Using rSCAN in GPAW, we calculated the lattice parameter a, formation energy and Fermi velocity of 10 crystals with the antifluorite structure, which the table below summarizes.

| crystal | a (Å) | formation energy (eV/atom) | mean Fermi velocity (×10⁵ m/s) |
|---|---|---|---|
| Rh2P | 5.53 | −0.79 | 8.73 |
| Mg2Pt | 6.24 | −0.65 | 10.22 |
| Ga2Pt | 5.93 | −0.64 | 11.39 |
| In2Pd | 6.39 | −0.48 | 12.25 |
| In2Rh | 6.32 | −0.40 | 8.90 |
| Zn2Pt | 5.90 | −0.38 | 11.03 |
| In2Au | 6.58 | −0.30 | 11.96 |
| Cd2Pt | 6.37 | −0.28 | 11.24 |
| In2Ag | 6.61 | −0.06 | 13.04 |
| Rh2Bi | 6.18 | 0.08 | 6.27 |

A larger lattice parameter a is, in most cases, accompanied by a higher Fermi velocity. The trend does not hold for In2Rh and Ga2Pt. Although the lattice parameter a of In2Rh is larger (6.32 Å compared with 5.93 Å), its Fermi velocity is lower, at 8.90 ×10⁵ m/s against 11.39 ×10⁵ m/s. Separating the 4 crystals that contain indium from the rest gives a mean lattice parameter a of 6.47 Å for this group and 6.03 Å for the remainder.